Crystals of space group P-3m1 that contain arsenic: band gaps

The following table gives band gaps for 10 crystals of space group P-3m1 that contain arsenic. These are calculated values, obtained with GPAW 26.7.0 at the HSE06@PBE level. The geometries used here are those obtained from an earlier relaxation with r2SCAN. The mean atomic mass column comes from the formula alone and involves no calculation.

| crystal | mean atomic mass (u) | band gap (eV) |
|---|---|---|
| MgBe2As2 | 38.43 | 0.97 |
| As2O3 | 39.57 | 1.76 |
| CaBe2As2 | 41.59 | 1.37 |
| Ca2AsF | 43.52 | 0.61 |
| CaMg2As2 | 47.71 | 2.00 |
| CaZn2As2 | 64.14 | 1.17 |
| CaCd2As2 | 82.95 | 0.89 |
| SrCd2As2 | 92.46 | 0.79 |
| BaCd2As2 | 102.40 | 0.81 |
| Cs3As2I9 | 120.76 | 2.11 |

Comparing band gap with mean atomic mass across the table shows no obvious pattern. Down one group of the periodic table, the band gap does not follow a single trend: CaCd2As2 0.89 eV, SrCd2As2 0.79 eV, BaCd2As2 0.81 eV. Averaged over the 3 crystals that contain cadmium, the band gap is 0.83 eV. For the others the mean is 1.43 eV.